## Shear modulus, Debye temperature and maximum zone-centre phonon frequency without LO shift of crystals of four elements

We calculated the shear modulus, Debye temperature and maximum zone-centre phonon frequency without LO shift of 9 crystals of four elements with MACE-MPA-0+D3(BJ), using MACE 0.3.16, and list them in the table.

\begin{tabular}{lrrrr}
\hline
crystal & structure & shear modulus (GPa) & elastic Debye temperature (K) & max. phonon at Γ, no LO shift (cm⁻¹) \\
\hline
Al2GaInO6 & P-3m1 & 92 & 631.3 & 725 \\
Ba3Ti2SnO9 & Amm2 & 80 & 493.7 & 701 \\
LiTa2AgO6 & Cmmm & 92 & 493.6 & 882 \\
SrMgFeH6 & F-43m & 28 & 449.3 & 1871 \\
AlInCu2O4 & P-3m1 & 42 & 396.9 & 732 \\
MgZnCdO3 & Cmc2\_1 & 29 & 334.5 & 575 \\
CdAgPO4 & Cmcm & 30 & 325.7 & 1006 \\
NbCu3Te3Se & R3m & 23 & 217.6 & 287 \\
Cs2Sn2I3Br3 & Pmmm & 9 & 138.6 & 122 \\
\hline
\end{tabular}

The Debye temperature ranges from 138.6 K for Cs2Sn2I3Br3 up to 631.3 K for Al2GaInO6. The Debye temperature and the shear modulus largely go together: a higher Debye temperature usually comes with a higher shear modulus. Not every pair fits, however. Compared with CdAgPO4, SrMgFeH6 has the higher Debye temperature, 449.3 K against 325.7 K, and still its shear modulus of 28 GPa is lower than the 30 GPa of CdAgPO4. A mean Debye temperature of 445.9 K belongs to the 6 crystals that contain oxygen, and one of 268.5 K to all the others.

These results say nothing about whether every crystal listed can be synthesised, and some are known only as computed structures.